**Crystals that contain lead: band gap and effective electron mass**

For 18 crystals that contain lead we computed the band gap and effective electron mass at the GLLB-SC level in GPAW. The results are given in the following table. All calculations start from structures relaxed with rev-vdW-DF2. Keep in mind that these calculations say nothing about whether each crystal can actually be made. Some are known only on paper.

| crystal | band gap (eV) | electron mass (mₑ) |
|---|---|---|
| ZnPb2F6 (Immm) | 6.62 | 0.7 |
| BaSn2PbF8 (C2/m) | 6.38 | 1.3 |
| CaPbCl4 (P4/nmm) | 5.64 | 0.7 |
| PbBr2 (R-3m) | 4.52 | 0.5 |
| SnPbCl4 (C2/m) | 4.30 | 0.8 |
| PbZrO3 (P4mm) | 4.27 | 0.4 |
| CdPbBr4 (P2/m) | 4.22 | 0.9 |
| MgPb3O4 (I4mm) | 4.00 | 0.5 |
| PbI2 (R-3m) | 3.72 | 0.4 |
| ZnPbO2 (P4mm) | 3.19 | 0.4 |
| CdPbO2 (P4mm) | 2.94 | 0.5 |
| SrPbAsI (R3m) | 2.36 | 0.4 |
| Sn2Pb2Se3S (Pm) | 1.43 | 0.2 |
| GePbSeS (Pm) | 1.25 | 0.4 |
| CdPbTe2 (Pmn2_1) | 1.18 | 0.5 |
| Ge2Pb2TeSe3 (Pm) | 0.72 | 0.3 |
| Pb2AsI (Amm2) | 0.71 | 0.2 |
| CdPbSe2 (Pmn2_1) | 0.30 | 0.4 |

Of all the crystals listed, ZnPb2F6 has the largest band gap at 6.62 eV, while CdPbSe2 has the smallest at 0.30 eV. Broadly speaking, the crystals whose band gap is larger are also the ones whose effective electron mass is larger. The trend does not hold for PbZrO3 and CdPbO2. The band gap is 4.27 eV for PbZrO3 and 2.94 eV for CdPbO2, while the effective electron mass is 0.4 mₑ for PbZrO3, which is smaller than the 0.5 mₑ of CdPbO2. PbI2 is another exception: its band gap is larger than that of CdPbTe2 (3.72 eV against 1.18 eV), yet its effective electron mass is smaller (0.4 mₑ against 0.5 mₑ).